### Static permittivity and mean nearest-neighbour distance of crystals of three elements

For 9 crystals of three elements, the table gives the static permittivity and mean nearest-neighbour distance. These are calculated values, obtained with r2SCAN+D3(BJ) in the unnamed code.

| crystal | structure | static relative permittivity | mean nearest-neighbour distance (Å) |
|---|---|---|---|
| Hf2GeN4 | I-42d | 27.1 | 1.91 |
| LuNbO4 | I4_1/a | 21.0 | 1.94 |
| SrSiO3 | cubic perovskite | 19.2 | 1.97 |
| HfGeO4 | I4_1/amd | 13.4 | 1.80 |
| LaLuO3 | P-6m2 | 13.2 | 2.29 |
| GaCuO2 | P6_3/mmc | 9.7 | 1.88 |
| CaClF | P4/nmm | 9.3 | 2.54 |
| BaClF | P4/nmm | 8.0 | 2.83 |
| SrClF | P4/nmm | 7.8 | 2.68 |

- Of all the crystals in the table, Hf2GeN4 has the highest static permittivity, 27.1, and SrClF the lowest, 7.8.
- On the whole, the static permittivity is lower where the mean nearest-neighbour distance is larger, although this is a tendency and not a strict rule.
- One exception: SrSiO3 has a larger mean nearest-neighbour distance than GaCuO2 (1.97 Å against 1.88 Å), while its static permittivity is higher (19.2 against 9.7).
- Hf2GeN4 and HfGeO4 also go against the tendency. Although Hf2GeN4 has the larger mean nearest-neighbour distance (1.91 Å compared with 1.80 Å), its static permittivity (27.1) is higher than that of HfGeO4 (13.4).
- A similar mean nearest-neighbour distance does not guarantee a similar static permittivity. Hf2GeN4 has 1.91 Å and GaCuO2 has 1.88 Å, but their static permittivities are 27.1 and 9.7.
- Consider the series CaClF 9.3, SrClF 7.8, BaClF 8.0. One element moves down its group, yet the static permittivity does not change in a single direction.
- Averaged over the 3 crystals that contain chlorine, the static permittivity is 8.4, compared with 17.3 for the remaining crystals.